Calculated distance to the site's neighbours and change in volume per atom for point defects in crystals that contain magnesium

The table below lists the distance to the site's neighbours and change in volume per atom of 14 point defects in crystals that contain magnesium, all calculated with PBEsol in the unnamed code.

```
crystal     crystal structure                                                                 defect  mean distance to neighbours (Å)  change in volume (%)
MgO                 rock salt                                                               12.5% Au                            2.279                   7.1
Mg2Zn3S5                  R3m                                                               6.67% Br                            2.680                   3.6
RbMgF3       cubic perovskite                                                               12.5% Sr                            2.752                   1.8
MgCu2SiSe4             Pmn2_1                                             Sb-doped, cell of 32 atoms                            2.570                   1.6
Mg2SeS                   C2/m  Br-doped, −2.4% biaxial strain in the (11-20) plane, cell of 36 atoms                            2.789                   1.5
MgZnCdTe3                P3m1                                              I-doped, cell of 36 atoms                            2.989                   1.4
Mg3Zn2O5                 R-3m                                             Ga-doped, cell of 40 atoms                            2.067                   1.3
Mg2SnS3                 P-3m1                                             Br-doped, cell of 54 atoms                            2.924                   0.9
MgSc2GeO6              P2_1/c                                              N-doped, cell of 40 atoms                            2.115                   0.8
Mg2Si            antifluorite                                             Sb-doped, cell of 48 atoms                            2.780                   0.6
Mg2SnSe3                 Immm                                             Bi-doped, cell of 30 atoms                            2.926                   0.6
MgZn7O8                  Amm2                                                                12.5% N                            1.966                  −0.1
Mg2Zn2SeS3               P3m1                                             As-doped, cell of 32 atoms                            2.407                  −0.1
Mg2Ge            antifluorite                                             Ag-doped, cell of 48 atoms                            2.796                  −0.4
```

The largest distance to the site's neighbours belongs to I-doped MgZnCdTe3, at 2.989 Å. At the other end sits MgZn7O8 with 12.5% N, whose distance to the site's neighbours of 1.966 Å is the smallest in the table. It is worth checking whether change in volume per atom and distance to the site's neighbours are related. For these crystals, no clear link can be seen. Of the crystals listed, 4 contain oxygen. Their mean distance to the site's neighbours is 2.107 Å, while the others have a mean of 2.761 Å.